Results for lead-doped crystals: substitution energy and change in volume per atom

This table contains calculated values of substitution energy and change in volume per atom for 11 lead-doped crystals. The calculations used SevenNet-0 and were carried out in SevenNet 0.13.0.

```json
[
  {"crystal": "HfTi4N5", "crystal structure": "R-3m", "defect": "Pb-doped, cell of 40 atoms", "substitution energy (eV)": 6.729, "change in volume (%)": 1.5},
  {"crystal": "ScB3O6", "crystal structure": "C2", "defect": "Pb-doped, cell of 40 atoms", "substitution energy (eV)": 6.590, "change in volume (%)": 4.6},
  {"crystal": "AlBO3", "crystal structure": "R-3c", "defect": "Pb-doped, cell of 40 atoms", "substitution energy (eV)": 6.458, "change in volume (%)": 7.6},
  {"crystal": "TaNbWP3", "crystal structure": "P3m1", "defect": "Pb-doped, cell of 24 atoms", "substitution energy (eV)": 3.515, "change in volume (%)": 3.4},
  {"crystal": "Li2TaNbO6", "crystal structure": "R3", "defect": "Pb-doped, cell of 40 atoms", "substitution energy (eV)": 3.357, "change in volume (%)": 5.5},
  {"crystal": "Al3Ga2AsP4", "crystal structure": "R3m", "defect": "Pb-doped, cell of 30 atoms", "substitution energy (eV)": 2.224, "change in volume (%)": 3.2},
  {"crystal": "ZrSnTe", "crystal structure": "P4/nmm", "defect": "Pb-doped, cell of 24 atoms", "substitution energy (eV)": 2.168, "change in volume (%)": 3.4},
  {"crystal": "TiAl", "crystal structure": "WC type", "defect": "Pb-doped, cell of 36 atoms", "substitution energy (eV)": 0.980, "change in volume (%)": 0.9},
  {"crystal": "Zn2GeSnAs4", "crystal structure": "I-4", "defect": "Pb-doped, cell of 40 atoms", "substitution energy (eV)": 0.765, "change in volume (%)": 0.9},
  {"crystal": "K2NaInP2", "crystal structure": "C2/c", "defect": "Pb-doped, cell of 24 atoms", "substitution energy (eV)": 0.665, "change in volume (%)": 1.2},
  {"crystal": "YbBiSb", "crystal structure": "Amm2", "defect": "Pb-doped, cell of 36 atoms", "substitution energy (eV)": 0.311, "change in volume (%)": 0.6}
]
```

Crystals with a larger change in volume per atom mostly have a higher substitution energy as well. Pb-doped Li2TaNbO6 and Pb-doped HfTi4N5 deviate from this tendency. Pb-doped Li2TaNbO6 has the larger change in volume per atom of the two (5.5 % against 1.5 %), yet its substitution energy is lower than that of Pb-doped HfTi4N5 (3.357 eV against 6.729 eV). Mean substitution energy: 5.468 eV for the 3 crystals that contain oxygen, 2.170 eV for the remaining crystals. Of all entries, Pb-doped HfTi4N5 has the highest substitution energy, 6.729 eV, and Pb-doped YbBiSb the lowest, 0.311 eV. Conditions: neutral defects. Reference for exchanged atoms: the pure elements.